# Crystals that contain tungsten: mean nearest-neighbour distance and density

We ran PBEsol calculations in VASP on 8 crystals that contain tungsten, and what you see in the table are the resulting mean nearest-neighbour distance and density. Unlike the other values, the mean atomic mass doesn't come from a calculation. The formula fixes it.

```
crystal	structure	mean nearest-neighbour distance (Å)	density (g/cm³)	mean atomic mass (u)
Sr2MgWO6	I4/m	2.0701	6.47	47.9
CaW2O6	P-31m	2.0188	7.22	56.0
NbW2MoSi6Ge2	Pm	2.6170	8.61	72.5
VWGe4	P4/mmm	2.6439	9.96	87.6
AlW	Imma	2.6581	11.54	105.4
V2W3C5	P-6m2	2.1456	12.03	71.3
AlRu8W3	R3m	2.6138	13.13	115.6
W3Mo2N5	P-6m2	2.1647	13.46	81.3
```

Among these crystals, AlW has the largest mean nearest-neighbour distance, 2.6581 Å, while CaW2O6 has the smallest, 2.0188 Å. A crystal with a higher mean atomic mass here usually also has a larger mean nearest-neighbour distance, though it isn't a strict rule. Not every crystal fits, though. AlRu8W3 has a mean atomic mass of 115.6 u against 87.6 u for VWGe4, but its mean nearest-neighbour distance, at 2.6138 Å, is smaller than the 2.6439 Å of VWGe4.